The table lists the density, formation energy and mean nearest-neighbour distance of 13 crystals of space group R-3, calculated with MACE-MPA-0 in MACE.

| crystal | density (g/cm³) | formation energy (eV/atom) | mean nearest-neighbour distance (Å) |
|---|---|---|---|
| Al2O3 | 3.7 | −3.11 | 1.8631 |
| Li2TaNbO6 | 5.8 | −2.74 | 2.0050 |
| Ti3SnO8 | 5.3 | −2.65 | 2.0018 |
| Na2NbOsO6 | 5.9 | −1.98 | 2.0585 |
| ZnCdC2O6 | 4.5 | −1.55 | 1.4875 |
| K2LiOs2O6 | 6.0 | −1.41 | 2.1565 |
| Ti3VS6 | 3.7 | −1.33 | 2.4205 |
| Ba2SrRuS6 | 4.1 | −1.12 | 2.5975 |
| TaV6N7 | 7.8 | −1.03 | 1.9814 |
| MgGeSe3 | 4.8 | −0.47 | 2.6050 |
| Ir3Se8 | 9.0 | −0.31 | 2.4917 |
| InCu3S3 | 5.3 | −0.25 | 2.4053 |
| PdPt3Se8 | 9.1 | −0.24 | 2.5662 |

PdPt3Se8 had the highest formation energy, at −0.24 eV/atom, and Al2O3 the lowest, at −3.11 eV/atom. Where the mean nearest-neighbour distance was larger, the formation energy was usually higher too. Against this, Ba2SrRuS6 had a larger mean nearest-neighbour distance than InCu3S3 (2.5975 Å and 2.4053 Å), while its formation energy was lower (−1.12 eV/atom and −0.25 eV/atom).